## Data brief on crystals that contain hafnium: elastic constant C33 and shear modulus

I ran MACE-MPA-0 calculations in MACE on 9 crystals that contain hafnium, and the table below collects their elastic constant C33 and shear modulus.

```
crystal      structure  C33 (GPa)  shear modulus (GPa)
HfMn2SnO6           R3        215                67.59
HfNiGe          P4/nmm        224                68.80
ScHf4AlN2        P-6m2        232                78.58
Ba3Hf2PbO9      P4/mmm        243                78.57
HfRhSi           P-62m        261                86.47
Hf3Co3SiGe2        P-6        262                86.36
HfTaSi2         P4/mmm        349                72.14
Sc2Hf3C4O          R3m        355               136.90
HfTiVN3           P3m1        404               127.83
```

I find the highest elastic constant C33 for HfTiVN3 (404 GPa) and the lowest for HfMn2SnO6 (215 GPa). Where the shear modulus is higher, the elastic constant C33 is usually higher too. ScHf4AlN2 and HfTaSi2 do not fit the tendency. With 78.58 GPa against 72.14 GPa, ScHf4AlN2 has the higher shear modulus, while its elastic constant C33 of 232 GPa is lower than the 349 GPa of HfTaSi2.

Caveat: calculations of this kind say nothing about whether all of these crystals can be made, and some have only been described on paper.